The table lists 8 point defects in crystals that contain vanadium. For each, it gives the density of states near the Fermi level and maximum atomic spin moment. All values were calculated with r2SCAN in the unnamed code. These calculations used fixed structures. They had been relaxed earlier with PBEsol.

| crystal | crystal structure | defect | DOS within 0.4 eV of the Fermi level (states/eV per atom) | max. spin moment of an atom (μB) |
|---|---|---|---|---|
| VBrO | – | 25% Cl, sheet | 0.28 | 1.86 |
| Nb4VSe8 | P6_3/mmc | V-on-Nb antisite (site 2 of 2), cell of 26 atoms | 0.34 | 1.79 |
| NbVO4 | P2_1 | O vacancy (site 3 of 4), cell of 35 atoms | 0.29 | 1.54 |
| Hf5VC2N4 | Cm | Zr-doped, cell of 36 atoms | 0.23 | 1.52 |
| VSe2 | – | Sb-doped, sheet, cell of 36 atoms | 0.37 | 1.30 |
| NbV3O8 | C2/m | W-doped, cell of 48 atoms | 0.39 | 1.16 |
| NbVIr2O8 | Pmmm | F-doped, cell of 24 atoms | 0.37 | 0.87 |
| VS2 | – | Hf-doped, sheet, cell of 36 atoms | 0.40 | 0.81 |

Compare the density of states near the Fermi level with the maximum atomic spin moment. Crystals with a higher density of states near the Fermi level mostly have a smaller maximum atomic spin moment. This is a tendency, not a rule. An exception is the V-on-Nb antisite in Nb4VSe8 compared with Zr-doped Hf5VC2N4. Its density of states near the Fermi level is higher: 0.34 states/eV per atom versus 0.23 states/eV per atom. Its maximum atomic spin moment is larger: 1.79 μB versus 1.52 μB.